On the lattice parameter a and band gap of crystals of space group P31m

What follows is a table of 9 crystals of space group P31m together with their lattice parameter a and band gap. The values are not measured but calculated, using r2SCAN+rVV10 as implemented in the unnamed plane-wave code. The column of mean atomic masses is derived from the formulae and does not depend on the calculations.

| crystal | mean atomic mass (u) | a (Å) | band gap (eV) |
|---|---|---|---|
| Al2Ga3InN6 | 38.5 | 5.5596 | 2.6 |
| SiGe2Pb3C6 | 72.3 | 5.9423 | 0.6 |
| MgZn3Cd2Se3S3 | 64.9 | 6.9306 | 1.5 |
| MgZn2Cd3O6 | 49.0 | 5.8311 | 0.7 |
| In6SbAs2P3 | 87.8 | 7.3942 | 0.3 |
| Si2GeSn | 61.9 | 7.0238 | 0.4 |
| Ge2SnSe3S3 | 66.3 | 6.2125 | 0.6 |
| Zn3Hg3TeSe3S2 | 102.2 | 7.1443 | 0.5 |
| MgCd3Co2O6 | 47.9 | 5.8336 | 0.0 |

- A tendency can be seen between the two properties, in that a larger lattice parameter a usually comes with a higher mean atomic mass.
- The tendency does not hold everywhere. Compared with SiGe2Pb3C6, Si2GeSn has the larger lattice parameter a (7.0238 Å against 5.9423 Å) but a mean atomic mass that is lower, 61.9 u against 72.3 u.
- Among these crystals the lattice parameter a is largest for In6SbAs2P3, at 7.3942 Å, and smallest for Al2Ga3InN6, at 5.5596 Å.